We calculated the band gaps of 11 crystals of space group R32 that contain oxygen using PBE as implemented in CP2K, and the results are collected in the following table. Structural relaxation preceded these calculations and was done with PBEsol. The mean atomic mass is not a calculated result but follows directly from the chemical formula.

| crystal | band gap (eV) | mean atomic mass (u) |
|---|---|---|
| NaLiTa2O6 | 3.06 | 49 |
| Sc2NbPbO6 | 0.00 | 49 |
| YGaO3 | 3.24 | 41 |
| YAlO3 | 4.25 | 33 |
| YTlO3 | 1.16 | 68 |
| CsLiBi2O6 | 0.00 | 65 |
| BaHf3O6 | 0.00 | 77 |
| LaLuAl2O6 | 5.10 | 46 |
| YInO3 | 2.70 | 50 |
| KLiBi2O6 | 0.27 | 56 |
| LiAgOs2O6 | 0.00 | 59 |

In general, a higher mean atomic mass goes along with a smaller band gap in this set. This trend does not hold for every pair, however. Of YTlO3 and Sc2NbPbO6, YTlO3 has the higher mean atomic mass (68 u against 49 u), yet its band gap (1.16 eV) is larger than that of Sc2NbPbO6 (0.00 eV). The series YAlO3 4.25 eV, YGaO3 3.24 eV, YInO3 2.70 eV, YTlO3 1.16 eV shows a band gap that decreases with every step down the group of the changing element. Some of these crystals exist only on paper, and calculations of this kind cannot show whether all of them can be made.